Listed below are 10 films that contain chlorine with their electron affinity and band gap, all calculated with LDA using CP2K. All crystal structures had previously been relaxed using PBEsol.

| crystal | crystal structure | film | electron affinity (eV) | band gap (eV) |
|---|---|---|---|---|
| CsHClF(010) | Ima2 | 3.4 Å | 1.707 | 4.81 |
| K3Na2Cl5(010) | Immm | 12.1 Å | 1.745 | 4.77 |
| Ca2SbCl(11-20) | P3m1 | 6.9 Å | 3.139 | 0.87 |
| Al2Ga2SbP2Cl3(100) | – | 10 Å, Sb at the surface | 3.991 | 1.23 |
| NaAgCl2(110) | P4/mmm | 8.3 Å | 4.157 | 1.13 |
| Al2Ga2AsP2Cl3(100) | – | 10 Å, As at the surface | 4.256 | 1.22 |
| Al2Ga2P3Cl3(100) | – | 10 Å, P at the surface | 4.482 | 1.20 |
| Rb2TiCl6(111) | Fm-3m | 17.1 Å | 4.750 | 2.06 |
| Si3SnCl(100) | – | 13 Å, H-capped, Cl at the surface | 5.202 | 0.78 |
| Ag5Br2Cl3(100) | Immm | 5.9 Å | 5.324 | 0.33 |

- The band gap ranges from 0.33 eV for Ag5Br2Cl3(100) to 4.81 eV for CsHClF(010).
- Most crystals with a larger band gap show a smaller electron affinity.
- Compared with Ca2SbCl(11-20), Rb2TiCl6(111) goes against the tendency. Its band gap is larger (2.06 eV against 0.87 eV), but its electron affinity is larger (4.750 eV against 3.139 eV).